# Calculated volume per atom and maximum zone-centre phonon frequency without LO shift of crystals of two elements

The table lists 9 crystals of two elements. For each, it gives the volume per atom and maximum zone-centre phonon frequency without LO shift. The values were calculated with SevenNet-0+D3(BJ) in SevenNet.

```
crystal  structure  volume per atom (Å³)  max. phonon at Γ, no LO shift (cm⁻¹)
InSe      P6_3/mmc                 29.82                                236.41
CdSe      wurtzite                 28.80                                180.58
InS          P-6m2                 26.03                                305.08
Au2S         Pn-3m                 24.33                                376.37
InS           C2/m                 23.20                                286.92
SiSe2    CdI2 type                 21.83                                412.10
MoO2           R3m                 11.85                                780.16
H4C5        P2_1/c                  8.98                               3087.65
SiO2      I4_1/amd                  8.55                                903.04
```

We saw a tendency in the table. Where the volume per atom was larger, the maximum zone-centre phonon frequency without LO shift was mostly lower. InSe went against this. Its volume per atom was larger than that of CdSe (29.82 Å³ against 28.80 Å³). Yet its maximum zone-centre phonon frequency without LO shift was higher: 236.41 cm⁻¹ against 180.58 cm⁻¹.